## Calculated work function and density of states near the Fermi level of films with (10-10) faces

For 8 films with (10-10) faces, the work function and density of states near the Fermi level were calculated with r2SCAN using VASP 6.6.1. The results are tabulated below. Structure relaxation had been done earlier with LDA.

| crystal | crystal structure | film | work function (eV) | DOS within 0.2 eV of the Fermi level (states/eV per atom) |
|---|---|---|---|---|
| CoPd(10-10) | P-3m1 | 4.5 Å | 4.96 | 0.940 |
| Hf2CN(10-10) | P-3m1 | 8.2 Å | 3.52 | 0.523 |
| CuSn(10-10) | NiAs type | 3.5 Å | 4.36 | 0.490 |
| TiO(10-10) | P-62m | 7.1 Å | 3.71 | 0.610 |
| Al5W(10-10) | P6_322 | 8.4 Å | 4.23 | 0.444 |
| YMgGa(10-10) | P-62m | 18.5 Å | 3.29 | 0.468 |
| ScRuGe(10-10) | P-62m | 11.9 Å | 3.98 | 0.511 |
| MnPdGe(10-10) | P-62m | 16.0 Å | 4.45 | 0.342 |

Of all entries, CoPd(10-10) gave the highest density of states near the Fermi level (0.940 states/eV per atom) and MnPdGe(10-10) the lowest (0.342 states/eV per atom). Across the entries, the density of states near the Fermi level and the work function varied without a clear pattern between them.